Results for point defects in crystals that contain nitrogen: maximum gap near the Fermi level and maximum atomic spin moment

We ran PBE calculations in SIESTA for 15 point defects in crystals that contain nitrogen, and the table gives their maximum gap near the Fermi level and maximum atomic spin moment. These calculations start from structures that had already been relaxed with PBEsol.

```
crystal   crystal structure                                      defect  max. gap near the Fermi level (eV)  max. spin moment of an atom (μB)
YScIn2N4                R3m                  Ba-doped, cell of 32 atoms                               0.840                             0.117
Al5InN6                P2/m  Al vacancy (site 2 of 3), cell of 23 atoms                               2.939                             0.162
Sc4In3N7               R-3m  Sc vacancy (site 1 of 2), cell of 41 atoms                               0.922                             0.245
MgSiN2                I-42d                 N vacancy, cell of 31 atoms                               1.851                             0.249
YInN2                  R-3m                 Y vacancy, cell of 27 atoms                               1.587                             0.286
ScAl5N6                  Cm   N vacancy (site 1 of 6), cell of 35 atoms                               1.780                             0.305
Zr3Ge3N8                 R3                  Sc-doped, cell of 28 atoms                               1.811                             0.405
AlN             zinc blende                   C-doped, cell of 54 atoms                               2.455                             0.417
Hf3N4                 I-43d                Hf vacancy, cell of 27 atoms                               1.644                             0.505
YAl2InN4              P-42m                                       25% C                               0.665                             0.547
P3N5                   Imm2                   C-doped, cell of 32 atoms                               1.702                             0.573
GaAlN2                 P3m1                Ga vacancy, cell of 35 atoms                               2.215                             0.629
Sn3N4                P6_3/m                   C-doped, cell of 28 atoms                               0.234                             0.777
Si3Ge3N8                 Pm  Si vacancy (site 2 of 3), cell of 27 atoms                               2.414                             0.981
GaN                wurtzite                  Mn-doped, cell of 36 atoms                               0.750                             3.610
```

Knowing the maximum gap near the Fermi level of a crystal in this table tells little about its maximum atomic spin moment. The largest maximum gap near the Fermi level in the table belongs to the Al vacancy in Al5InN6, at 2.939 eV. At the other end is C-doped Sn3N4, with 0.234 eV.